The table collects PET-MAD-S 1.6 results from UPET for the formation energy and volume per atom of 12 crystals that contain silver. The calculations do not produce the mean atomic mass, which follows from the chemical formula.

| crystal | mean atomic mass (u) | formation energy (eV/atom) | volume per atom (Å³) |
|---|---|---|---|
| Cu5Ag3 (I4/mmm) | 80.2 | 0.12 | 13.7 |
| AlCuAg (Imma) | 66.1 | 0.14 | 15.5 |
| InAg2Au (P4/mmm) | 131.9 | −0.10 | 18.5 |
| AgGaS2 (Amm2) | 60.4 | −0.30 | 19.5 |
| AgGaS2 (I-42d) | 60.4 | −0.66 | 21.5 |
| CuAg2Br3 (P-3m1) | 86.5 | −0.45 | 22.4 |
| Na4AgBr2Cl3 (Immm) | 46.6 | −1.73 | 23.6 |
| CuAgBr2 (R3m) | 82.8 | −0.45 | 25.9 |
| Ba2Ag2BiP (P-6m2) | 121.7 | −0.81 | 29.8 |
| Ba2Ag2BiAs (P-6m2) | 129.1 | −0.86 | 30.6 |
| Y3AgAs2Te2 (P-4m2) | 97.5 | −1.12 | 31.5 |
| K5AgS3 (P-62m) | 44.4 | −1.01 | 32.7 |

Crystals with a higher formation energy tend to have a smaller volume per atom, although the trend is not strict. The tendency does not hold for Ba2Ag2BiAs and Na4AgBr2Cl3. With a formation energy of −0.86 eV/atom, Ba2Ag2BiAs exceeds Na4AgBr2Cl3 (−1.73 eV/atom) in this respect, but its volume per atom of 30.6 Å³ is larger than that of Na4AgBr2Cl3, which is 23.6 Å³.